### Computed values of Fermi velocity, volume per atom and maximum zone-centre phonon frequency without LO shift in crystals of two elements

The table lists Fermi velocity, volume per atom and maximum zone-centre phonon frequency without LO shift for 9 crystals of two elements. All values were calculated with GAM in VASP.

```
crystal           mean Fermi velocity (×10⁵ m/s)  volume per atom (Å³)  max. phonon at Γ, no LO shift (cm⁻¹)
NiSi2 (fluorite)                             6.6                 12.59                                 382.9
VGa (Cmcm)                                   2.6                 14.19                                 328.0
TiCu (P4/nmm)                                3.6                 14.81                                 310.6
PtSi2 (fluorite)                             6.8                 15.59                                 316.5
Pt2Mo (I4/mmm)                               2.0                 15.73                                 182.7
TaPt2 (I4/mmm)                               4.6                 16.41                                 175.1
NbPt2 (I4/mmm)                               3.9                 16.51                                 189.2
TaPt (CsCl type)                             3.9                 17.05                                 103.3
NbPt (CsCl type)                             3.8                 17.18                                 116.9
```

- The volume per atom is largest for NbPt (17.18 Å³) and smallest for NiSi2 (12.59 Å³).
- Crystals with a larger volume per atom mostly have a lower maximum zone-centre phonon frequency without LO shift.
- PtSi2 and TiCu are an example of an exception. Although the volume per atom of PtSi2 is larger, at 15.59 Å³ against 14.81 Å³, its maximum zone-centre phonon frequency without LO shift is higher, at 316.5 cm⁻¹ against 310.6 cm⁻¹.
- PtSi2 and Pt2Mo stand close together in volume per atom, at 15.59 Å³ and 15.73 Å³. In maximum zone-centre phonon frequency without LO shift they are clearly apart, at 316.5 cm⁻¹ and 182.7 cm⁻¹.